# Calculated Debye temperature, formation energy and volume per atom of crystals of space group Pmm2

We calculated the Debye temperature, formation energy and volume per atom of 8 crystals of space group Pmm2. The method was MACE-MPA-0, and the runs were done in MACE.

| crystal | elastic Debye temperature (K) | formation energy (eV/atom) | volume per atom (Å³) |
|---|---|---|---|
| In2NiCuAg4 | 201.26 | 0.0252 | 17.18 |
| MgZnPI | 201.54 | -0.5968 | 28.67 |
| PtIrWMo | 387.31 | -0.2952 | 15.10 |
| Al3BAs2P2 | 434.69 | -0.3118 | 19.67 |
| Co6NiPd | 450.33 | 0.0409 | 11.54 |
| Co11Rh | 473.80 | 0.0203 | 11.26 |
| FeCoNi2 | 488.02 | -0.0550 | 11.21 |
| Fe3Co2Ni7 | 498.04 | -0.0692 | 11.19 |

- Fe3Co2Ni7 has the highest Debye temperature here, 498.04 K. In2NiCuAg4 has the lowest, 201.26 K.
- Put the volume per atom next to the Debye temperature. Where the volume per atom is larger, the Debye temperature is mostly lower.
- Compare MgZnPI with In2NiCuAg4. The volume per atom is 28.67 Å³ for MgZnPI and 17.18 Å³ for In2NiCuAg4. The Debye temperature is 201.54 K for MgZnPI and 201.26 K for In2NiCuAg4. So here the trend breaks, since the Debye temperature of MgZnPI is higher.
- Take the 4 crystals that contain cobalt as one group. Their Debye temperature averages 477.55 K. Everything else averages 306.20 K.